Table of Young's modulus and elastic constant C11 for crystals that contain zirconium

Each of the 15 crystals that contain zirconium in the table has its Young's modulus and elastic constant C11 listed, as calculated with SevenNet-0+D3(BJ) in SevenNet 0.13.0.

\begin{tabular}{lrrr}
\hline
crystal & structure & Young's modulus (GPa) & C11 (GPa) \\
\hline
ZrPbI2O2 & P4mm & 55 & 110.49 \\
ZrTiSe2S2 & P3m1 & 52 & 114.63 \\
Zr2N2O & I4/mmm & 69 & 140.70 \\
ZrHf3Se8 & P-42m & 36 & 148.94 \\
ZrPdGe & half-Heusler & 52 & 158.47 \\
Zr3HfS8 & I-42m & 44 & 191.07 \\
ZrHfS4 & I-4m2 & 79 & 201.54 \\
Ba3ZrPb2O9 & P-3m1 & 168 & 202.24 \\
NaZr2BiO6 & P4/mmm & 154 & 287.81 \\
KLaZr2O6 & P4/mmm & 204 & 292.58 \\
BaSrZr2O6 & Fm-3m & 228 & 314.33 \\
Mg2ZrSiO6 & R3 & 210 & 319.87 \\
Sc4Zr2TiO12 & R-3 & 216 & 336.16 \\
Zr3Hf2O10 & R-3m & 260 & 359.98 \\
ZrHfSiGeO8 & I-4 & 243 & 389.73 \\
\hline
\end{tabular}

In most pairs, the crystal with the higher Young's modulus also has the higher elastic constant C11. An exception appears with ZrPbI2O2 (Young's modulus 55 GPa, elastic constant C11 110.49 GPa) and ZrHf3Se8 (Young's modulus 36 GPa, elastic constant C11 148.94 GPa): the crystal with the higher Young's modulus, ZrPbI2O2, has the lower elastic constant C11. The Young's modulus ranges from 36 GPa for ZrHf3Se8 up to 260 GPa for Zr3Hf2O10.